### Calculated mean nearest-neighbour distance, formation energy and density of states near the Fermi level for crystals of space group P2/m

Calculated values of mean nearest-neighbour distance, formation energy and density of states near the Fermi level are given for 12 crystals of space group P2/m. The calculations used PBE in CP2K. The mean atomic mass column follows directly from each formula and was not calculated.

| crystal | mean nearest-neighbour distance (Å) | formation energy (eV/atom) | mean atomic mass (u) | DOS within 0.2 eV of the Fermi level (states/eV per atom) |
|---|---|---|---|---|
| Y4SbClO4 | 2.42 | −2.90 | 58 | 0.051 |
| AlSbP2Cl2 | 2.41 | −0.31 | 47 | 0.261 |
| ZrHf2NbN4 | 2.24 | −1.67 | 75 | 0.353 |
| Al5Co | 2.61 | −0.13 | 32 | 0.365 |
| Zr4Si3Ge | 2.73 | −0.60 | 65 | 0.377 |
| TaW2Mo | 2.76 | −0.09 | 161 | 0.383 |
| Hf4Si3Ge | 2.71 | −0.47 | 109 | 0.441 |
| Ti4Si3Ge | 2.62 | −0.49 | 44 | 0.535 |
| TaMo7 | 2.74 | −0.05 | 107 | 0.558 |
| WMo7 | 2.74 | 0.00 | 107 | 0.628 |
| NbMo | 2.73 | −0.07 | 94 | 0.634 |
| ScTaMo2 | 2.77 | 0.08 | 104 | 0.951 |

On the whole, the density of states near the Fermi level rises with the formation energy. Compare AlSbP2Cl2 with Zr4Si3Ge: the formation energy is −0.31 eV/atom against −0.60 eV/atom, so higher for AlSbP2Cl2, while the density of states near the Fermi level of AlSbP2Cl2 is lower, 0.261 states/eV per atom against 0.377 states/eV per atom.